# Minimum direct gaps of crystals that contain zinc, calculated values

For 14 crystals that contain zinc, the minimum direct gaps listed here were obtained from calculations with TASK, carried out in VASP. All structures used here were first relaxed with r2SCAN. The values of mean atomic mass are taken from the formula of each crystal and were not calculated.

| crystal | structure | mean atomic mass (u) | minimum direct gap (eV) |
|---|---|---|---|
| ZnO2 | Pa-3 | 32.5 | 3.63 |
| ZnSiP2 | I-42d | 38.9 | 2.00 |
| ZnSnO3 | R-3 | 46.4 | 3.18 |
| Cu2ZnSnS4 | I-4 | 54.9 | 0.87 |
| Cu2ZnSnS4 | I-42m | 54.9 | 0.73 |
| ZnAlSbS | R3m | 61.5 | 0.99 |
| ZnTlF3 | cubic perovskite | 65.4 | 6.07 |
| ZnAg2SnS4 | Ama2 | 66.0 | 1.07 |
| ZnWN2 | P6_3/mmc | 69.3 | 2.02 |
| ZnSe | P6_3mc | 72.2 | 2.89 |
| ZnSe | wurtzite | 72.2 | 2.95 |
| ZnSiSbAs | I2_12_12_1 | 72.5 | 1.19 |
| Zn2TeSe | I-42d | 84.3 | 2.62 |
| Zn3Hg3Se2S4 | P3m1 | 90.3 | 1.27 |

No clear relation between the mean atomic mass and the minimum direct gap can be discerned in this table. A similar mean atomic mass, 65.4 u for ZnTlF3 and 66.0 u for ZnAg2SnS4, is accompanied here by a distinct difference in minimum direct gap, 6.07 eV as compared with 1.07 eV.